**Calculated gap between filled and empty levels and maximum atomic spin moment for point defects in crystals that contain oxygen**

Each row gives gap between filled and empty levels and maximum atomic spin moment for one of 7 point defects in crystals that contain oxygen. The numbers were calculated with r2SCAN-L, using VASP. All calculations start from structures relaxed with r2SCAN.

| crystal | crystal structure | defect | gap between filled and empty levels (eV) | max. spin moment of an atom (μB) |
|---|---|---|---|---|
| TiO2 | Pnma | P-doped, cell of 24 atoms | 0.1 | 0.367 |
| MoO2 | fluorite | F-doped, cell of 48 atoms | 0.0 | 1.760 |
| La2MgGeO6 | R-3 | Sb-doped, cell of 70 atoms | 0.4 | 0.321 |
| In2O3 | R-3c | Pd-doped, cell of 30 atoms | 0.0 | 0.592 |
| InGaZnO4 | R3m | Fe-doped, cell of 49 atoms | 0.0 | 2.628 |
| Sr2Ti3O8 | C2/m | Sc-doped, cell of 26 atoms | 0.0 | 0.171 |
| Ta2O5 | Pmmn | 5% C | 0.6 | 0.025 |

Fe-doped InGaZnO4 has the largest maximum atomic spin moment here (2.628 μB). Ta2O5 with 5% C has the smallest (0.025 μB). In this table, the maximum atomic spin moment tends to drop as the gap between filled and empty levels rises. Compare P-doped TiO2 (gap between filled and empty levels 0.1 eV, maximum atomic spin moment 0.367 μB) with Sc-doped Sr2Ti3O8 (gap between filled and empty levels 0.0 eV, maximum atomic spin moment 0.171 μB). Here the crystal with the larger gap between filled and empty levels has the larger maximum atomic spin moment.